The band gaps given below for 13 crystals of space group Cm were obtained from optB88-vdW calculations performed with SIESTA 5.4.2. Prior to these calculations, the geometries were optimised with PBE+D3(BJ). The mean atomic mass listed in the table is not a calculated quantity but follows directly from the chemical formula.

| crystal | band gap (eV) | mean atomic mass (u) |
|---|---|---|
| NbWSe4 | 0.00 | 98.77 |
| Hf4Se5S3 | 0.42 | 100.42 |
| TaFeSe4 | 0.00 | 92.11 |
| In3Se2S | 0.44 | 89.08 |
| MoSeS | 0.73 | 68.99 |
| In2SeS | 0.47 | 85.17 |
| TiWMo2Te2Se6 | 0.00 | 96.05 |
| ReMoSe2S2 | 0.00 | 84.04 |
| Sn3Se4S2 | 0.55 | 81.79 |
| SnSeS | 0.62 | 76.58 |
| WMo2S6 | 0.84 | 63.12 |
| Hf2Br3Cl3 | 0.00 | 87.88 |
| Bi3SbTe5Se | 0.22 | 146.57 |

In2SeS (85.17 u) and ReMoSe2S2 (84.04 u) differ little in mean atomic mass. Their band gaps, 0.47 eV and 0.00 eV, are however clearly distinct. As a rule, though not in every case, the band gap is smaller for crystals whose mean atomic mass is higher. Hf4Se5S3 and ReMoSe2S2 depart from this trend: Hf4Se5S3 has the higher mean atomic mass (100.42 u against 84.04 u), yet its band gap is larger (0.42 eV against 0.00 eV). The same departure from the trend is seen for Bi3SbTe5Se and TaFeSe4: the mean atomic mass is higher for Bi3SbTe5Se (146.57 u) than for TaFeSe4 (92.11 u), but the band gap of Bi3SbTe5Se (0.22 eV) is larger than that of TaFeSe4 (0.00 eV). Averaged over the 8 crystals that contain sulfur, the band gap is 0.51 eV. For the other crystals the average is 0.04 eV.